For 9 point defects in crystals that contain germanium, the table gives density of states near the Fermi level and defect formation energy. Everything in it was computed with PBE in VASP.

| crystal | crystal structure | defect | DOS within 0.4 eV of the Fermi level (states/eV per atom) | defect formation energy (eV) |
|---|---|---|---|---|
| Ge5C | P-62m | C-on-Ge antisite (next to 1 C), cell of 36 atoms | 0.1 | 2.9 |
| Si3GeSn2 | Imm2 | Sn vacancy (next to 2 Si and 2 Sn), cell of 29 atoms | 0.2 | 0.8 |
| AlGeAsSe | P4/mmm | As-on-Se antisite, cell of 32 atoms | 0.2 | 0.6 |
| GeSn | wurtzite | Sn-on-Ge antisite, cell of 36 atoms | 0.1 | 0.0 |
| Si4GeC3 | P-43m | Si interstitial, cell of 33 atoms | 0.1 | 2.3 |
| Si2GeC | Pmc2_1 | Ge-on-Si antisite (site 1 of 2), cell of 32 atoms | 0.1 | 0.7 |
| WSiGe | Fmm2 | Ge-on-Si antisite (next to 3 Ge, 2 Si and 5 W), cell of 27 atoms | 0.2 | 0.6 |
| Ge3C | P3m1 | Ge-on-C antisite (site 1 of 2), cell of 32 atoms | 0.1 | 0.9 |
| W4Si7Ge | Amm2 | Si vacancy (site 1 of 5), cell of 23 atoms | 0.3 | 2.3 |

The C-on-Ge antisite in Ge5C has the highest defect formation energy in the table (2.9 eV), and the Sn-on-Ge antisite in GeSn has the lowest defect formation energy (0.0 eV). Comparing the density of states near the Fermi level with the defect formation energy across the table, there is no clear pattern. Defect energies are for neutral defects, with atoms exchanged with the pure elements.